Crystals that contain oxygen: minimum direct gaps

For 9 crystals that contain oxygen, we calculated the minimum direct gaps with G0W0@PBE in ABINIT, and the results are listed in the table. The crystal structures were relaxed beforehand with a different method, PBEsol. The mean atomic mass in the table is not a calculated result. It follows directly from the chemical formula.

```
crystal  structure  minimum direct gap (eV)  mean atomic mass (u)
TiO2      fluorite                    2.912                 26.62
ScNbO4       P-4m2                    3.255                 33.64
MgZn2O3      P-3m1                    3.406                 33.84
KNbO3          R3m                    4.332                 36.00
ZrO2      fluorite                    5.269                 41.07
ZnTeO4       F-43m                    3.903                 42.83
Y2O3         P-3m1                    6.051                 45.16
HfO2      fluorite                    5.515                 70.16
HfO2      P4_2/nmc                    6.430                 70.16
```

Of all the crystals listed, HfO2 (P4_2/nmc) has the largest minimum direct gap (6.430 eV) and TiO2 the smallest (2.912 eV). On the whole, minimum direct gap and mean atomic mass move in the same direction here. Crystals with a larger minimum direct gap mostly show a higher mean atomic mass.

KNbO3 and ZnTeO4 run against this: KNbO3 has the larger minimum direct gap (4.332 eV against 3.903 eV), yet its mean atomic mass is lower (36.00 u against 42.83 u). Consider TiO2 2.912 eV, ZrO2 5.269 eV, HfO2 (fluorite) 5.515 eV. One element is replaced by the next one down its group each time, and each time the minimum direct gap goes up.